Calculated values of net spin moment per atom, degree of spin polarisation near the Fermi level and lattice parameter c for crystals of the NiAs type

Using VASP with r2SCAN, I obtained the net spin moment per atom, degree of spin polarisation near the Fermi level and lattice parameter c of 11 crystals of the NiAs type, listed in the table below.

| crystal | net moment per atom (μB) | degree of spin polarisation (%) | c (Å) |
|---|---|---|---|
| CoPt | 1.16 | 65.70 | 8.51 |
| MnBi | 1.98 | 21.46 | 6.10 |
| CoAg | 0.93 | 44.81 | 9.18 |
| CrSb | 1.55 | 74.88 | 6.09 |
| CoCu | 0.91 | 46.23 | 8.49 |
| CoNi | 1.24 | 72.68 | 8.12 |
| MnAs | 1.82 | 12.43 | 5.71 |
| MnSb | 1.87 | 4.57 | 5.81 |
| CoRu | 1.12 | 6.74 | 8.33 |
| MnP | 1.47 | 32.75 | 5.40 |
| CrAs | 1.52 | 87.67 | 5.96 |

In this set, the lattice parameter c is largest for CoAg and smallest for MnP. In general, the lattice parameter c is smaller where the net spin moment per atom is larger, though not in every case.

The tendency does not hold for MnBi and MnP. The net spin moment per atom of MnBi is larger (1.98 μB, against 1.47 μB for MnP). Its lattice parameter c is larger (6.10 Å, against 5.40 Å). The lattice parameter c rises steadily as one element is replaced by the next heavier member of its group (MnP 5.40 Å, MnAs 5.71 Å, MnSb 5.81 Å, MnBi 6.10 Å). Separating the 5 crystals that contain cobalt from the rest gives mean lattice parameters c of 8.53 Å and 5.84 Å, respectively.